For 14 crystals that contain chlorine, the table shows band gaps. These are results of GLLB-SC calculations run in GPAW. The structures had been relaxed beforehand with PBEsol. The column of mean atomic mass needs no calculation, only the formula. Whether every one of these crystals can actually be made is not something these calculations reveal. Some are known only on paper.

| crystal | structure | mean atomic mass (u) | band gap (eV) |
|---|---|---|---|
| Cs2AgAsCl6 | Fm-3m | 66.13 | 2.123 |
| CuAgCl2 | P-4m2 | 60.58 | 2.209 |
| Rb2TlSbCl6 | Fm-3m | 70.98 | 2.248 |
| AgCl | wurtzite | 71.66 | 2.959 |
| Cs2PbCl6 | Fm-3m | 76.19 | 3.037 |
| Li3AgCl4 | Pm-3m | 33.81 | 3.169 |
| HgCl2 | Cmce | 90.50 | 4.716 |
| LiAgCl2 | R-3m | 46.43 | 4.953 |
| Ba2CuClO2 | R-3m | 67.61 | 5.029 |
| PbCl2 | fluorite | 92.70 | 5.718 |
| Mg2AlTlCl8 | Cmmm | 46.96 | 6.116 |
| CsKICl | P4/mmm | 83.59 | 7.759 |
| BaCl2 | fluorite | 69.41 | 9.706 |
| SrCl2 | Pnnm | 52.84 | 9.838 |

The smallest band gap is that of Cs2AgAsCl6, 2.123 eV. The largest is that of SrCl2, 9.838 eV. Knowing the mean atomic mass of a crystal in this table says little about its band gap. Among the crystals, the 5 that contain silver average 3.083 eV in band gap. The others average 6.019 eV.